### Calculated density, mean nearest-neighbour distance and formation energy of crystals that contain nitrogen

For each of 9 crystals that contain nitrogen, the table shows the density, mean nearest-neighbour distance and formation energy. These are calculated values (PET-OMat-S, UPET).

```
crystal,structure,density (g/cm³),mean nearest-neighbour distance (Å),formation energy (eV/atom)
Hf3NbN4,Pm-3m,12.374,2.26,-1.594
Nb2VN3,Pmn2_1,7.463,2.16,-1.122
ScInN2,Cmmm,6.342,2.28,-0.813
Ga2In3BN6,Cm,6.302,1.89,-0.121
InBN2,P-4m2,6.252,1.79,0.005
AlGa3In4N8,P3m1,6.100,2.03,-0.274
Sc2Al2InN5,R3m,5.157,2.16,-1.132
Y3Sc2AlN6,P3m1,5.138,2.31,-1.644
Sr3GaN3,P6_3/m,4.533,2.20,-0.682
```

The formation energy mostly goes down as the mean nearest-neighbour distance goes up. ScInN2 and Sc2Al2InN5 are an exception. ScInN2 has a larger mean nearest-neighbour distance than Sc2Al2InN5 (2.28 Å and 2.16 Å), but a higher formation energy (−0.813 eV/atom and −1.132 eV/atom). The mean formation energy is −0.467 eV/atom among the 5 crystals that contain indium and −1.260 eV/atom among the others.